# Crystals of three elements: minimum direct gaps

The table below lists the minimum direct gaps of 11 crystals of three elements, as calculated with RPBE in ABINIT. Prior to these calculations, all structures were relaxed with PBE. The mean atomic mass given in the table is not a result of the calculations but follows directly from the formula.

```
crystal         structure  minimum direct gap (eV)  mean atomic mass (u)
SnSiO4               P2_1                    2.668                  35.1
SnSiO4               Cmmm                    1.849                  35.1
Zr2GeO6                C2                    4.832                  39.0
LaAlO3               R-3c                    4.137                  42.8
HfSiO4               Cmmm                    1.922                  45.1
YTaO4                P2/c                    4.438                  55.6
BaSnO3   cubic perovskite                    0.934                  60.8
Ga2AsP              P-4m2                    0.920                  61.3
K2IBr              P4/mmm                    3.665                  71.2
Rb2IBr             P4/mmm                    3.704                  94.4
Cs2IBr             P4/mmm                    4.020                 118.2
```

The minimum direct gap is largest for Zr2GeO6, at 4.832 eV, and smallest for Ga2AsP, at 0.920 eV. No clear relation between the minimum direct gap and the mean atomic mass is evident in this table. The series K2IBr 3.665 eV, Rb2IBr 3.704 eV, Cs2IBr 4.020 eV, in which one element descends its group, shows a minimum direct gap that increases throughout.